I ran 18 crystals of three elements through CP2K at the rev-vdW-DF2 level. The table gives their density and mean nearest-neighbour distance. The mean atomic mass only depends on the formula. It isn't one of the calculated values.

```
crystal    structure  mean atomic mass (u)  density (g/cm³)  mean nearest-neighbour distance (Å)
ZrTi2N3         Immm                  38.2            6.049                                 2.14
BaLiAs         P-6m2                  73.1            4.470                                 2.90
Tl4SeS3         Fmm2                 124.1            7.520                                 2.83
ZrHfS4          P2/m                  66.3            5.049                                 2.54
MoPF           P-6m2                  48.6            5.431                                 2.40
PdPtSe4       P2_1/c                 102.9            7.569                                 2.47
BiSbTe3          R3m                 142.7            6.771                                 3.12
WTeSe          P-3m1                 130.1            9.136                                 2.63
AlBN2           Amm2                  16.5            2.508                                 1.56
Li2CO3          C2/c                  12.3            2.051                                 1.51
InCuAg2         P3m1                  98.5            9.142                                 2.77
Pt4Te3Se5       P3m1                 129.8            9.364                                 2.62
PbSeO3        P2_1/m                  66.8            6.720                                 1.91
Tl2SeS          Ima2                 129.9            7.686                                 2.85
In3As2P        I-4m2                  87.5            5.087                                 2.64
LaIrGe3         I4mm                 109.8            8.808                                 2.62
AlInAs2        P-4m2                  72.9            4.617                                 2.54
MoSeS          P-3m1                  69.0            5.852                                 2.47
```

Crystals with a higher mean atomic mass mostly have a higher density as well. It's a tendency, not a rule. ZrTi2N3 and BaLiAs are a counterexample. With 73.1 u against 38.2 u, BaLiAs has the higher mean atomic mass. But its density is lower: 4.470 g/cm³, against 6.049 g/cm³ for ZrTi2N3. BaLiAs comes out less dense than ZrTi2N3. Its atoms are heavier, but its volume per atom is larger: 27.144 Å³ against 10.476 Å³. That is the whole reason. There is a further exception in BiSbTe3 and InCuAg2. BiSbTe3 has the higher mean atomic mass (142.7 u against 98.5 u), but its density of 6.771 g/cm³ is lower than the 9.142 g/cm³ of InCuAg2. Each atom in BiSbTe3 takes up 34.997 Å³, in InCuAg2 only 17.896 Å³. So BiSbTe3 is less dense, although its atoms are heavier. For density, Pt4Te3Se5 is at the top with 9.364 g/cm³. Li2CO3 is at the bottom with 2.051 g/cm³. Of these crystals, 3 contain tellurium. Their mean density is 8.424 g/cm³, against 5.904 g/cm³ for the rest.